## Table of minimum optical phonon frequency and bulk modulus for crystals that contain oxygen

The table lists minimum optical phonon frequency and bulk modulus for 9 crystals that contain oxygen, calculated with SevenNet-l3i5 in SevenNet.

```
crystal    structure  min. optical phonon at Γ (cm⁻¹)  bulk modulus (GPa)
ZnCuO2        P4/mmm                           −265.6               168.2
ZrTi2WO8        Pmmm                           −257.2               201.1
HfTa3O8         Cmmm                           −196.2               247.7
HfCd2O4         Pbam                             55.7               109.8
Sr2CuAuO4       C2/m                             59.5                79.2
VCuAsO6           Cc                             71.0                53.5
Lu2AlGaO6         Cm                             78.0               115.8
BaSrRu2O6       Amm2                             87.6               137.9
SnSiO4          Cmmm                            145.7               215.9
```

Bulk modulus and minimum optical phonon frequency are not clearly related here. The 3 crystals that contain copper have a mean bulk modulus of 100.3 GPa, the rest 171.4 GPa. Imaginary frequencies are written as negative values here. Any such value means the structure is not stable in this form.